**Exercise on crystals of space group R3m that contain carbon: densities of states near the Fermi level**

Using CP2K 2026.2 at the LDA level, we computed the densities of states near the Fermi level of 6 crystals of space group R3m that contain carbon. The table collects these results. Mind that the mean atomic mass was not calculated in the same sense as the other columns: it is fixed by the chemical formula.

| crystal | mean atomic mass (u) | DOS within 0.2 eV of the Fermi level (states/eV per atom) |
|---|---|---|
| Si7C | 26 | 0.071 |
| Si4GeC5 | 25 | 0.162 |
| Ge2C3 | 36 | 0.130 |
| Sn2C3 | 55 | 0.147 |
| Si3C | 24 | 0.190 |
| Si2C3 | 18 | 0.095 |

In this table the density of states near the Fermi level and the mean atomic mass show no clear relation to each other. Along Si2C3 0.095 states/eV per atom, Ge2C3 0.130 states/eV per atom, Sn2C3 0.147 states/eV per atom, where a single element is replaced by the next one down its group, the density of states near the Fermi level increases steadily. The density of states near the Fermi level ranges from 0.071 states/eV per atom for Si7C to 0.190 states/eV per atom for Si3C.